## Lattice parameter a and net spin moment per atom in crystals of space group P4/mbm that contain platinum, calculated values

Listed below are 8 crystals of space group P4/mbm that contain platinum with their lattice parameter a and net spin moment per atom, all calculated in VASP with PBE+U.

| crystal | a (Å) | net moment per atom (μB) |
|---|---|---|
| BaGd2PtO5 | 6.68 | 1.6 |
| Eu2Pt2Sn | 7.48 | 2.8 |
| Gd2CdPt2 | 7.84 | 3.0 |
| Eu2Ni4PtB3 | 8.59 | 1.4 |
| Eu2Ga10PtOs2 | 8.96 | 0.0 |
| Gd2Ga10Pt3 | 8.98 | 0.0 |
| GdMg2Pt9 | 9.02 | 0.6 |
| GdCd2Pt9 | 9.04 | 0.6 |

As a rule, the net spin moment per atom is smaller where the lattice parameter a is larger, with some exceptions. One exception is Gd2CdPt2. It has a larger lattice parameter a than BaGd2PtO5, 7.84 Å against 6.68 Å, but a larger net spin moment per atom, 3.0 μB against 1.6 μB. GdCd2Pt9 has the largest lattice parameter a in the table (9.04 Å). The smallest belongs to BaGd2PtO5 (6.68 Å).